Computed Fermi velocity and density of states near the Fermi level for elemental crystals

Here we look at 13 elemental crystals. For each one, the Fermi velocity and density of states near the Fermi level were computed with HSE06, using VASP 6.6.1, and the results are collected in the table. The geometry of each crystal comes from an earlier relaxation with r2SCAN, a separate method.

| crystal | mean Fermi velocity (×10⁵ m/s) | DOS within 0.2 eV of the Fermi level (states/eV per atom) |
|---|---|---|
| Nb (bcc) | 7.00 | 1.200 |
| Rh (R-3m) | 5.92 | 1.038 |
| Ta (bcc) | 7.47 | 1.025 |
| Mo (fcc) | 6.72 | 0.975 |
| Mo (hcp) | 7.37 | 0.811 |
| Ru (fcc) | 9.42 | 0.774 |
| Ru (hcp) | 9.11 | 0.597 |
| Ti (hcp) | 4.78 | 0.519 |
| Sn (bcc) | 16.95 | 0.512 |
| Te (Pm-3m) | 19.60 | 0.441 |
| Li (R-3m) | 9.41 | 0.404 |
| In (fcc) | 18.68 | 0.344 |
| Cu (fcc) | 14.89 | 0.219 |

- Sort the rows by density of states near the Fermi level and the Fermi velocity mostly drops as you go, so a higher density of states near the Fermi level usually means a lower Fermi velocity.
- The trend breaks for Ta and Ti: Ta has a higher density of states near the Fermi level (1.025 states/eV per atom, against 0.519 states/eV per atom for Ti), but the Fermi velocity of Ta is higher, at 7.47 ×10⁵ m/s against 4.78 ×10⁵ m/s.
- Ti and Sn have nearly the same density of states near the Fermi level, 0.519 states/eV per atom and 0.512 states/eV per atom, but clearly different Fermi velocity: 4.78 ×10⁵ m/s against 16.95 ×10⁵ m/s.
- Start by finding the ends of the range. Te has the highest Fermi velocity in the table, 19.60 ×10⁵ m/s, and Ti has the lowest Fermi velocity, 4.78 ×10⁵ m/s.